The table lists mean nearest-neighbour distance and minimum direct gap for 9 single layers. All values were calculated with r2SCAN in the unnamed plane-wave code.

| crystal | mean nearest-neighbour distance (Å) | minimum direct gap (eV) |
|---|---|---|
| SnBi2Te4 | 3.11 | 1.166 |
| GeBiSbTe4 | 2.99 | 0.674 |
| ZrTiSe4 | 2.60 | 0.415 |
| HfTiSe4 | 2.59 | 0.231 |
| Sn3SeS5 | 2.59 | 1.525 |
| WMoSe4 | 2.54 | 1.561 |
| ScTeCl | 2.45 | 2.431 |
| NaNbCl6 | 2.42 | 2.622 |
| Al6TeSe3S2 | 2.42 | 2.323 |

Minimum direct gap and mean nearest-neighbour distance tend to move in opposite directions. Where the minimum direct gap is larger, the mean nearest-neighbour distance is usually smaller. The tendency does not hold for SnBi2Te4 and HfTiSe4. The minimum direct gap is 1.166 eV for SnBi2Te4 and 0.231 eV for HfTiSe4. The mean nearest-neighbour distance is 3.11 Å for SnBi2Te4 and 2.59 Å for HfTiSe4, so larger for SnBi2Te4.